### Calculated elastic constant C12, Debye temperature and elastic constant C11 of crystals of space group P-4m2

The table lists the elastic constant C12, Debye temperature and elastic constant C11 of 9 crystals of space group P-4m2, calculated with PET-OMat-S in UPET 0.3.1.

| crystal | C12 (GPa) | elastic Debye temperature (K) | C11 (GPa) |
|---|---|---|---|
| Hf3WO8 | 215.47 | 448 | 387.6 |
| FeCoN2 | 207.40 | 444 | 337.1 |
| CdCuO2 | 174.94 | 301 | 226.8 |
| MnFeCo3Ni3 | 127.13 | 456 | 223.3 |
| Si14GeSn | 26.92 | 523 | 160.4 |
| Si3Sn | 28.27 | 397 | 132.2 |
| GaAlAs2 | 22.07 | 348 | 122.8 |
| ZnHgSe2 | 24.08 | 191 | 77.7 |
| InAlSb2 | 19.13 | 222 | 77.5 |

The highest elastic constant C12 in the table belongs to Hf3WO8, 215.47 GPa, the lowest to InAlSb2, 19.13 GPa. Elastic constant C12 and elastic constant C11 tend to rise together, with a higher elastic constant C12 mostly paired with a higher elastic constant C11. One exception is Si3Sn. Its elastic constant C12 is higher than that of Si14GeSn, 28.27 GPa against 26.92 GPa, but its elastic constant C11 is lower, 132.2 GPa against 160.4 GPa.